Overview of Young's modulus, density of states near the Fermi level and elastic constant C13 for crystals that contain germanium

The table below lists the Young's modulus, density of states near the Fermi level and elastic constant C13 of 7 crystals that contain germanium, all calculated with LDA in the unnamed code.

```
crystal,structure,Young's modulus (GPa),DOS within 0.2 eV of the Fermi level (states/eV per atom),C13 (GPa)
Si3GeSnC3,P3m1,176.4,0.1,89.4
Mn3Ge2Sn,P6/mmm,232.0,0.6,85.1
Mn6ZnGeC2,P4/mmm,335.2,0.8,117.1
ZnCr6GeC2,P4/mmm,279.4,1.0,131.5
Mn3Ge2Pb,P6/mmm,222.8,0.6,85.2
ZnCo6GeC2,P4/mmm,285.6,0.6,163.3
Ag2GePbO4,P-3m1,69.2,0.4,107.0
```

The density of states near the Fermi level ranges from 0.1 states/eV per atom for Si3GeSnC3 up to 1.0 states/eV per atom for ZnCr6GeC2. There is a rough trend that the density of states near the Fermi level is higher where the Young's modulus is higher. Si3GeSnC3 and Ag2GePbO4 go the other way. Although the Young's modulus of Si3GeSnC3 (176.4 GPa) is higher than that of Ag2GePbO4 (69.2 GPa), the density of states near the Fermi level of Si3GeSnC3 (0.1 states/eV per atom) is lower than that of Ag2GePbO4 (0.4 states/eV per atom). If we split the table, the 3 crystals that contain zinc average 0.8 states/eV per atom in density of states near the Fermi level, and the remaining ones 0.4 states/eV per atom.